Table of Poisson's ratio, transverse speed of sound, shear modulus and formation energy for a set of crystals of space group P4/mmm

For 12 crystals of space group P4/mmm, the Poisson's ratio, transverse speed of sound, shear modulus and formation energy have been calculated with PET-MAD-S 1.6, using UPET. The results are collected in the table below.

```
crystal     Poisson's ratio  transverse speed of sound (km/s)  shear modulus (GPa)  formation energy (eV/atom)
LaYP2                 0.218                               3.4                53.89                      −1.805
TaW2Mo3               0.293                               2.6                99.32                      −0.079
YHfRu2                0.315                               2.4                59.91                      −0.642
TiIr2W                0.326                               2.3                92.56                      −0.587
ZnSnSeS               0.300                               2.3                29.36                      −0.421
AgIr2W                0.304                               2.2                87.67                      −0.005
CdSnTeS               0.283                               2.1                26.92                      −0.355
Sn2Pb2SeS3            0.285                               2.0                27.05                      −0.544
CuPbPF                0.304                               2.0                28.84                      −0.667
CdSnTeSe              0.282                               2.0                25.82                      −0.417
BaHfZn2               0.304                               1.8                25.01                      −0.083
NaInICl               0.337                               1.4                 6.68                      −1.207
```

At the upper end of the range, AgIr2W reaches a formation energy of −0.005 eV/atom. At the lower end stands LaYP2, with −1.805 eV/atom. For these crystals, formation energy and Poisson's ratio appear to vary independently of each other. Averaged over the 3 crystals that contain tungsten, the formation energy is −0.224 eV/atom. For the remaining crystals the mean is −0.682 eV/atom.

These calculations leave open whether all of the crystals can actually be made, and some of them have so far existed only on paper.